## Formation energy, elastic constant C11, elastic constant C12 and shear modulus across crystals that contain indium

This table lists 13 crystals that contain indium. For each one it gives the formation energy, elastic constant C11, elastic constant C12 and shear modulus. All values were calculated with MACE-MPA-0 in MACE.

| crystal | formation energy (eV/atom) | C11 (GPa) | C12 (GPa) | shear modulus (GPa) |
|---|---|---|---|---|
| GaInO3 (R3c) | −1.8336 | 295 | 143.57 | 72 |
| In2AsP (R-3m) | −0.0170 | 110 | 48.73 | 30 |
| Ga4InP5 (R3m) | −0.3685 | 131 | 49.50 | 39 |
| AlIn4Sb2As3 (R3m) | −0.1923 | 81 | 34.61 | 20 |
| LiMg2InS4 (I-42m) | −1.1887 | 61 | 38.58 | 20 |
| GaInO3 (R3m) | −1.4574 | 245 | 138.25 | 67 |
| Al2In4Sb3P3 (P3m1) | −0.1763 | 90 | 39.62 | 22 |
| GaIn3Cu4O8 (P-3m1) | −1.2932 | 156 | 75.86 | 35 |
| ScIn2Cu3O6 (P-3m1) | −1.6885 | 165 | 69.33 | 34 |
| InAgSn2 (P-6m2) | 0.0557 | 49 | 41.44 | 8 |
| GaInAg2O4 (P-6m2) | −1.2398 | 154 | 67.84 | 37 |
| LuInO3 (P3m1) | −2.6774 | 256 | 159.73 | 29 |
| Al5InPN5 (P3m1) | −0.9598 | 241 | 96.48 | 61 |

For the elastic constant C12, the two ends are LuInO3 at 159.73 GPa and AlIn4Sb2As3 at 34.61 GPa. Now compare the elastic constant C11 with the elastic constant C12. A higher elastic constant C11 mostly comes with a higher elastic constant C12. Here's an exception. The elastic constant C11 of AlIn4Sb2As3, 81 GPa, is higher than the 49 GPa of InAgSn2. Even so, the elastic constant C12 of AlIn4Sb2As3 is lower: 34.61 GPa, where InAgSn2 has 41.44 GPa. Mean elastic constant C12: 109.10 GPa for the 6 crystals that contain oxygen, 49.85 GPa for the others.